## Band gap and mean nearest-neighbour distance of films that contain oxygen

This entry lists 13 films that contain oxygen together with their band gap and mean nearest-neighbour distance, which I obtained from PBE+D3 calculations in SIESTA.

```
crystal        crystal structure    film  band gap (eV)  mean nearest-neighbour distance (Å)
GeO2(0001)                P3_221   7.6 Å          2.406                                 1.79
SiGeO4(100)                 Cmmm   9.2 Å          1.972                                 1.79
SiO2(0001)                P3_121   5.4 Å          3.438                                 1.60
MgZnO2(010)                 Cmmm  11.8 Å          0.000                                 1.94
MgO(001)               rock salt   8.4 Å          3.860                                 2.11
SnSiO4(010)                 Cmmm   6.4 Å          1.302                                 1.87
La2O3(0001)                P-3m1  12.1 Å          4.053                                 2.44
CdO(110)             zinc blende  14.6 Å          0.415                                 2.19
In2O3(0001)                 R-3c   4.8 Å          1.235                                 2.07
MgPbO2(100)               P4/nmm   6.4 Å          1.290                                 2.10
ZnSnO3(100)                 C2/m  19.0 Å          0.407                                 1.99
InCuO2(10-10)               R-3m   3.8 Å          0.000                                 1.89
LaSbO4(010)                 Pbcn  12.9 Å          2.261                                 2.07
```

Knowing the band gap of a crystal in this table tells me little about its mean nearest-neighbour distance.